Formation energy and volume per atom of crystals of space group Pnma that contain silicon

The formation energy and volume per atom of 6 crystals of space group Pnma that contain silicon were calculated with PBE in VASP and are gathered in the table that follows. Unlike the other columns, the mean atomic mass comes from the formula alone and not from the calculations.

```
crystal   formation energy (eV/atom)  volume per atom (Å³)  mean atomic mass (u)
CrCo4Si2                       -0.32                 10.92                 49.13
YNiSi                          -0.83                 17.05                 58.56
SmNi2Si                        -0.67                 15.78                 73.96
TbCoSi                         -0.71                 16.69                 81.98
HoCoSi                         -0.74                 16.43                 83.98
TmCoSi                         -0.76                 16.17                 85.32
```

There is a broad tendency for the formation energy to move opposite to the volume per atom, so that a larger volume per atom mostly comes with a lower formation energy. Not every pair follows it, however. For TbCoSi the volume per atom is 16.69 Å³ and for TmCoSi it is 16.17 Å³, so TbCoSi has the larger volume per atom, but its formation energy of -0.71 eV/atom is higher than the -0.76 eV/atom found for TmCoSi. The largest volume per atom in the set belongs to YNiSi (17.05 Å³), and the smallest belongs to CrCo4Si2 (10.92 Å³). PBE generally yields volumes a little above the measured ones, and correspondingly densities a little below them.